This table covers 12 crystals of space group F222. Its columns show the lattice parameter a, lattice parameter b and formation energy. Each value is the result of a calculation with PBE, done in SIESTA.

| crystal | a (Å) | b (Å) | formation energy (eV/atom) |
|---|---|---|---|
| VSiGe | 4.6969 | 8.277 | -0.240 |
| NbMoSi2Ge2 | 4.8378 | 8.597 | -0.275 |
| TiMoSi2Ge2 | 4.8514 | 8.511 | -0.344 |
| TiSiGe | 4.9533 | 8.473 | -0.452 |
| TiVSi4 | 4.7020 | 8.130 | -0.516 |
| ZrTaSi4 | 4.9717 | 8.541 | -0.517 |
| HfTiSi4 | 4.9472 | 8.472 | -0.521 |
| ZrTiSi4 | 4.9771 | 8.510 | -0.539 |
| ZrHfSi4 | 5.0889 | 8.668 | -0.551 |
| ZrNbSi4 | 4.9774 | 8.535 | -0.558 |
| HfCoNiSi2 | 5.2822 | 9.689 | -0.730 |
| Na4SeSO8 | 6.0883 | 10.089 | -1.552 |

As a rule, the lattice parameter a goes down as the formation energy goes up. It is a tendency, not a law. TiMoSi2Ge2 and TiVSi4 go against the trend. The formation energy is -0.344 eV/atom for TiMoSi2Ge2 and -0.516 eV/atom for TiVSi4. But the lattice parameter a is 4.8514 Å for TiMoSi2Ge2 and 4.7020 Å for TiVSi4, so it is larger for TiMoSi2Ge2.

One caution applies. Some of these crystals exist only on paper, and calculations like these do not reveal which ones can be made.